### Band gap and electron affinity in films that contain zinc

For 10 films that contain zinc I computed the band gap and electron affinity using PBEsol as implemented in CP2K. The values are collected below. The crystal structures were relaxed beforehand with r2SCAN, not with the method used here.

```
crystal             crystal structure    film  band gap (eV)  electron affinity (eV)
Zn2CdO3(110)                   I4/mmm   4.5 Å           0.34                     4.8
ZnSi2SnO6(001)                   C2/c   7.7 Å           2.85                     3.4
Zn3SeS2(11-20)                   P3m1   7.7 Å           2.18                     3.7
MgZnO2(11-20)                     R3m   8.1 Å           1.74                     3.8
MgZn4S5(11-20)                    R3m   5.8 Å           2.65                     3.5
MgZn2O3(010)                     Imm2   9.7 Å           1.66                     4.6
ZnCd2Hg3Te3S3(010)                 Cm  13.0 Å           0.52                     4.7
ZnSe(10-10)                    P6_3mc   3.5 Å           2.08                     3.8
Zn4SeS3(11-20)                   P3m1   3.8 Å           3.07                     3.2
Zn3TeSeS(100)                    Imm2   4.0 Å           1.88                     3.3
```

On the whole, the electron affinity is smaller where the band gap is larger. Compare Zn3SeS2(11-20) with Zn3TeSeS(100): the first has the larger band gap (2.18 eV against 1.88 eV) and still the larger electron affinity (3.7 eV against 3.3 eV). In this set the electron affinity is smallest for Zn4SeS3(11-20) (3.2 eV) and largest for Zn2CdO3(110) (4.8 eV).